Calculated values (HSE06@PBE, GPAW 26.7.0) of the electron affinity, band gap and ionisation energy are listed for 10 sheets that contain oxygen. The crystal structures were relaxed beforehand with PBE+D3(BJ).

```
crystal            form  electron affinity (eV)  band gap (eV)  ionisation energy (eV)
LaBiS2O    single layer                    4.13            1.3                   5.407
Li4I2O         3 layers                    1.31            5.4                   6.748
YIO        single layer                    2.17            4.7                   6.847
AgNO2          5 layers                    5.13            2.4                   7.573
Hg2SiO4    single layer                    3.50            4.5                   7.984
AgSO3F         2 layers                    4.14            3.9                   8.086
ZnWO4          2 layers                    3.67            5.2                   8.915
Ta2Mo2O11      2 layers                    5.39            4.4                   9.801
ZrMo2O8        2 layers                    4.96            5.0                  10.002
H3OF           2 layers                    1.55            9.1                  10.675
```

Of all entries, Ta2Mo2O11 has the largest electron affinity and Li4I2O the smallest: 5.39 eV and 1.31 eV. Crystals with a larger electron affinity mostly have a smaller band gap. This does not hold for Ta2Mo2O11 and LaBiS2O. The electron affinity of Ta2Mo2O11, 5.39 eV, exceeds the 4.13 eV of LaBiS2O, but the band gap of Ta2Mo2O11 is larger: 4.4 eV against 1.3 eV. Another exception follows from the values. Electron affinity: ZnWO4 3.67 eV, YIO 2.17 eV. Band gap: ZnWO4 5.2 eV, YIO 4.7 eV. Thus ZnWO4 has the larger electron affinity of the two, while its band gap is larger.